Listed below are 12 crystals that contain zirconium with their Young's modulus, Poisson's ratio and longitudinal speed of sound. All values were calculated with PET-OMAD-S+D3(BJ), using UPET 0.3.1.

| crystal | structure | Young's modulus (GPa) | Poisson's ratio | longitudinal speed of sound (km/s) |
|---|---|---|---|---|
| ZrSi5C6 | P31m | 303.6 | 0.25 | 9.777 |
| ZrSi7C8 | Pm | 303.3 | 0.25 | 9.960 |
| ZrO2 | P4_2/nmc | 236.9 | 0.29 | 7.071 |
| Zr2SiN4 | I-42d | 210.9 | 0.31 | 7.519 |
| ZrHf3Si4Se4 | I4mm | 210.2 | 0.23 | 5.323 |
| ZrHfSi2Se2 | Imma | 208.3 | 0.23 | 5.536 |
| Zr3HfSi4Se4 | I4mm | 205.3 | 0.22 | 5.770 |
| ZrRhAs | half-Heusler | 173.1 | 0.34 | 5.654 |
| ZrSiC2 | R3m | 147.9 | 0.35 | 7.217 |
| ZrHfPb2S6 | Pmc2_1 | 69.6 | 0.21 | 3.401 |
| Zr3HfPb4S12 | Pm | 69.4 | 0.22 | 3.489 |
| ZrHf3Pb4S12 | Pm | 66.6 | 0.21 | 3.241 |

The lowest Young's modulus is that of ZrHf3Pb4S12, 66.6 GPa. The highest is that of ZrSi5C6, 303.6 GPa. Crystals with a higher Young's modulus mostly have a higher longitudinal speed of sound as well. Not every pair follows the tendency. ZrHf3Si4Se4 has a higher Young's modulus than ZrSiC2 (210.2 GPa and 147.9 GPa), but its longitudinal speed of sound is lower (5.323 km/s and 7.217 km/s). The 3 crystals that contain lead have a mean Young's modulus of 68.5 GPa. The others average 222.2 GPa. Not all of these crystals need be possible to make. Some of them exist only on paper, and calculations like these cannot tell which.